## Calculated density and effective hole mass, crystals that contain antimony

The following table holds density and effective hole mass of 7 crystals that contain antimony, as computed with LDA in GPAW. Mean atomic mass needs no calculation. The formula fixes it.

| crystal | structure | density (g/cm³) | mean atomic mass (u) | hole mass (mₑ) |
|---|---|---|---|---|
| VSbO5 | Amm2 | 4.933 | 36.1 | 2.5 |
| Al3GaSb2As2 | Cmm2 | 4.487 | 68.0 | 0.2 |
| SrCaMg4Sb4 | C2/m | 4.270 | 71.2 | 0.2 |
| Al3GaSb4 | P-43m | 4.699 | 79.7 | 0.1 |
| Al4Bi2SbAs | P-42m | 5.361 | 90.3 | 0.1 |
| AlGa3Sb4 | P-43m | 5.399 | 90.4 | 0.1 |
| AlIn2Sb3 | Imm2 | 5.464 | 103.7 | 0.1 |

The mean atomic mass and the density tend to rise together here: a higher mean atomic mass usually comes with a higher density. Not every pair follows the pattern. For SrCaMg4Sb4 and VSbO5, the mean atomic masses are 71.2 u and 36.1 u, so SrCaMg4Sb4 has the higher mean atomic mass, yet the densities are 4.270 g/cm³ and 4.933 g/cm³, and the density of SrCaMg4Sb4 is the lower one. Although the atoms of SrCaMg4Sb4 are heavier than those of VSbO5, SrCaMg4Sb4 has the lower density. The reason is the volume per atom: 27.69 Å³ for SrCaMg4Sb4 against 12.15 Å³ for VSbO5. Density is the mean atomic mass divided by that volume. For the density, AlIn2Sb3 leads the table with 5.464 g/cm³, and SrCaMg4Sb4 comes last with 4.270 g/cm³.